**Crystals that contain oxygen: Young's modulus, elastic constant C33 and minimum optical phonon frequency**

We calculated the Young's modulus, elastic constant C33 and minimum optical phonon frequency of 18 crystals that contain oxygen. The method was SevenNet-0, and the program was SevenNet.

```
crystal      structure  Young's modulus (GPa)  C33 (GPa)  min. optical phonon at Γ (cm⁻¹)
Ba2Hf3PbO9      P4/mmm                 229.69     306.68                              -83
BaNaTa2O6       P4/mmm                 225.36     341.87                               88
YTiAl2O6         P-3m1                 199.68     281.99                              107
AlInO3             R-3                 198.64     277.55                              130
MgTiB2O6           R-3                 178.25     169.56                              219
LuScAlInO6          R3                 164.37     198.21                              105
ScInO3             R32                 159.12     209.88                              147
CsLaPb2O6       P4/mmm                 139.83     204.41                             -102
HfO2          I4_1/amd                 131.99     215.26                              105
In3SbO6             R3                 111.65     123.45                              108
Li2MgPbP2O8        P-3                 109.32     129.10                              -38
Lu2NbVO8           I-4                  98.21     206.19                               95
Ce2InO2         I4/mmm                  93.79     108.93                               83
CaZn5O6             R3                  89.50     139.37                               94
FeSnBi2O6           R3                  77.44      96.84                               75
AlCuO2            P3m1                  70.14     144.83                               40
K2Al2SO3          R-3m                  66.17      98.73                             -172
Sc2SeO2         I4/mmm                  58.51     163.04                              -45
```

As a rule, the elastic constant C33 is higher where the Young's modulus is higher. The rule does not always hold. Among the departures from this tendency is Ce2InO2. Its Young's modulus of 93.79 GPa exceeds the 58.51 GPa of Sc2SeO2, whereas its elastic constant C33 (108.93 GPa) is lower than the 163.04 GPa found for Sc2SeO2.

A further case does not fit either. For MgTiB2O6 the Young's modulus is 178.25 GPa, and for HfO2 it is 131.99 GPa. The Young's modulus of MgTiB2O6 is therefore higher. Its elastic constant C33, however, is lower: 169.56 GPa for MgTiB2O6 and 215.26 GPa for HfO2. Of all crystals here, Ba2Hf3PbO9 has the highest Young's modulus. Its value is 229.69 GPa. The lowest Young's modulus belongs to Sc2SeO2, with 58.51 GPa.

A negative value in this table marks an imaginary phonon frequency. An imaginary frequency means that the structure is not stable in this form.